Calculation of mean nearest-neighbour distance, band gap and ionisation energy for films that contain bromine

Below, 15 films that contain bromine are listed together with their mean nearest-neighbour distance, band gap and ionisation energy, which were obtained from PBEsol calculations in Quantum ESPRESSO.

| crystal | crystal structure | film | mean nearest-neighbour distance (Å) | band gap (eV) | ionisation energy (eV) |
|---|---|---|---|---|---|
| InBr(010) | Cmcm | 12.1 Å | 2.9794 | 1.056 | 4.28 |
| Cu5Br2Cl3(110) | – | 9 Å, Br at the surface | 2.2766 | 1.067 | 5.12 |
| CsBr(110) | CsCl type | 12.0 Å | 3.6251 | 3.980 | 5.24 |
| Cs3BrCl2(11-20) | P-3m1 | 9.9 Å | 3.3471 | 4.034 | 5.33 |
| Sc2BiBrO4(101) | P4/mmm | 7.2 Å | 2.0887 | 2.853 | 5.46 |
| Cs2RbBr3(001) | – | 10 Å, Cs at the surface | 3.4222 | 4.261 | 5.47 |
| SrBrF(100) | P4/nmm | 10.5 Å | 2.6490 | 4.260 | 5.82 |
| K5Br2Cl3(11-20) | R-3m | 4.5 Å | 2.9839 | 4.369 | 5.88 |
| Li2Ag2BrCl3(11-20) | R3m | 7.6 Å | 2.4281 | 2.538 | 6.09 |
| CsKBr2(11-20) | P-3m1 | 4.7 Å | 3.1608 | 4.425 | 6.17 |
| Rb2SnBr6(111) | Fm-3m | 18.4 Å | 2.8493 | 1.274 | 6.30 |
| Na5BrCl4(11-20) | R-3m | 4.0 Å | 2.6509 | 4.294 | 6.31 |
| CsPbBr3(010) | Pnma | 4.5 Å | 2.9142 | 3.822 | 6.35 |
| Na5Br2Cl3(100) | C2/m | 9.1 Å | 2.7584 | 4.359 | 6.40 |
| LiBr(001) | rock salt | 13.5 Å | 2.6461 | 4.908 | 6.58 |

The values show no evident connection between the band gap and the mean nearest-neighbour distance. The mean nearest-neighbour distance ranges from 2.0887 Å for Sc2BiBrO4(101) to 3.6251 Å for CsBr(110).